Product of resistivity and mean free path and basal-plane phonon-limited resistivity at 300 K, calculated for crystals that contain carbon

The table lists the product of resistivity and mean free path and basal-plane phonon-limited resistivity at 300 K of 9 crystals that contain carbon, calculated with PBEsol in the unnamed plane-wave code.

| crystal | structure | resistivity × mean free path (×10⁻¹⁶ Ω m²) | basal-plane phonon-limited resistivity at 300 K (μΩ cm) |
|---|---|---|---|
| Zr2HfC3 | I4/mmm | 33.8 | 17.30 |
| Zr2C | CdI2 type | 18.2 | 20.35 |
| Hf2TaC3 | I4/mmm | 12.6 | 16.15 |
| LaPt2B2C | I4/mmm | 12.4 | 28.15 |
| TiNbC2 | R-3m | 9.8 | 16.74 |
| Hf2TiCN2 | P3m1 | 9.7 | 15.54 |
| TiTaC2 | R-3m | 9.4 | 14.18 |
| HfTi2CN2 | P-3m1 | 9.2 | 14.36 |
| Ti2CO | R-3m | 8.4 | 10.52 |

Of all the entries, Zr2HfC3 has the largest product of resistivity and mean free path, at 33.8 ×10⁻¹⁶ Ω m². The smallest product of resistivity and mean free path, 8.4 ×10⁻¹⁶ Ω m², is found for Ti2CO. On the whole, the basal-plane phonon-limited resistivity at 300 K rises with the product of resistivity and mean free path. Compare Zr2HfC3 with LaPt2B2C: the product of resistivity and mean free path is 33.8 ×10⁻¹⁶ Ω m² against 12.4 ×10⁻¹⁶ Ω m², so larger for Zr2HfC3, while the basal-plane phonon-limited resistivity at 300 K of Zr2HfC3 is lower, 17.30 μΩ cm against 28.15 μΩ cm. Splitting the table, the 5 crystals that contain titanium give a mean product of resistivity and mean free path of 9.3 ×10⁻¹⁶ Ω m², and the rest give 19.2 ×10⁻¹⁶ Ω m². Hf2TaC3 and LaPt2B2C have nearly the same product of resistivity and mean free path (12.6 ×10⁻¹⁶ Ω m² and 12.4 ×10⁻¹⁶ Ω m²) but clearly different basal-plane phonon-limited resistivity at 300 K: 16.15 μΩ cm against 28.15 μΩ cm.